Calculations with rVV10 in VASP provide the density, volume per atom and effective electron mass of the 8 crystals that contain gallium shown in the table below.

```
crystal,structure,density (g/cm³),volume per atom (Å³),electron mass (mₑ)
GaB2N3,R32,3.3,11.06,0.56
GaBP2,P-6m2,2.8,21.18,0.36
GaB2P3,Imm2,3.5,14.50,0.34
GaAl3N4,P-43m,3.9,11.05,0.29
Ga2Ge2O5,P-3m1,5.5,12.22,0.20
YGaIn2O6,P-6m2,5.9,13.73,0.19
AlGa3P4,Cm,3.5,21.09,0.12
Al2GaIn2N5,R3m,5.3,13.15,0.11
```

The table shows a broad inverse tendency: where the effective electron mass is larger, the density is usually lower. One departure concerns Ga2Ge2O5 and AlGa3P4. With an effective electron mass of 0.20 mₑ, Ga2Ge2O5 exceeds AlGa3P4 (0.12 mₑ), while its density, at 5.5 g/cm³, is higher than that of AlGa3P4, at 3.5 g/cm³.